Density, minimum direct gap and volume per atom across crystals that contain germanium

The table lists the density, minimum direct gap and volume per atom of 12 crystals that contain germanium, calculated with PBE in CP2K 2026.2.

| crystal | density (g/cm³) | minimum direct gap (eV) | volume per atom (Å³) |
|---|---|---|---|
| Y2Ge2O7 (C2/m) | 4.525 | 3.9 | 14.5 |
| Sc2HfGeO7 (Cm) | 4.971 | 4.5 | 13.8 |
| Si5Ge6Pb (C2) | 4.599 | 0.5 | 23.6 |
| GeSnTeSe (Cm) | 5.705 | 0.2 | 29.0 |
| SiGeO4 (Fmmm) | 2.307 | 3.7 | 19.8 |
| GePb2O6 (C222) | 4.607 | 0.6 | 23.4 |
| Si4GeC (P-1) | 3.191 | 0.7 | 17.1 |
| SiGe (C2/m) | 3.793 | 0.6 | 22.0 |
| SiGe2 (I4_1/amd) | 4.221 | 0.5 | 22.7 |
| SiGeO4 (P-3m1) | 2.365 | 3.5 | 19.3 |
| ZnGeN2 (P2_1/c) | 5.506 | 1.4 | 12.5 |
| Si10GeSn (Cm) | 2.997 | 0.5 | 21.8 |

In terms of minimum direct gap, Sc2HfGeO7 (4.5 eV) and GeSnTeSe (0.2 eV) mark the two ends of the range. As a rule, though not without exception, the crystals with a larger minimum direct gap show a smaller volume per atom. GePb2O6 and Si10GeSn run against this tendency. The minimum direct gap of GePb2O6 is larger (0.6 eV against 0.5 eV), yet its volume per atom is larger (23.4 Å³ against 21.8 Å³). A further exception concerns Y2Ge2O7 and ZnGeN2. Y2Ge2O7 has the larger minimum direct gap (3.9 eV against 1.4 eV), yet its volume per atom (14.5 Å³) is larger than that of ZnGeN2 (12.5 Å³). For the 5 crystals that contain oxygen, the minimum direct gap averages 3.2 eV. The remaining crystals average 0.6 eV.